### Summary of density of states near the Fermi level, distance to the site's neighbours and change in volume per atom in point defects in crystals that contain copper

Here we give calculated density of states near the Fermi level, distance to the site's neighbours and change in volume per atom for 7 point defects in crystals that contain copper. All values come from PBEsol runs in Quantum ESPRESSO 7.5.

```
crystal   crystal structure                                                               defect  DOS within 0.4 eV of the Fermi level (states/eV per atom)  mean distance to neighbours (Å)  change in volume (%)
YCu               CsCl type                                                             6.25% La                                                       0.73                            3.040                   0.8
ZrCuSi2              P4/nmm                                           In-doped, cell of 32 atoms                                                       0.39                            2.807                   1.6
CuAu2Sn3           P6_3/mcm                                                               25% Ag                                                       0.36                            2.783                   1.7
AlCu                 P4/mmm  Ag-doped, +1.5% biaxial strain in the (001) plane, cell of 32 atoms                                                       0.31                            2.795                   2.0
LaCuSi             P6_3/mmc                                           Pb-doped, cell of 24 atoms                                                       0.63                            2.622                   2.9
Al4Cu                I4/mmm                                                               25% Ge                                                       0.39                            2.806                   3.0
Ni2Cu3                 R-3m                                                               25% Pt                                                       0.80                            2.614                   6.2
```

The highest density of states near the Fermi level in the table belongs to Ni2Cu3 with 25% Pt (0.80 states/eV per atom), the lowest to Ag-doped AlCu (0.31 states/eV per atom). Here the density of states near the Fermi level does not follow the change in volume per atom in any obvious way.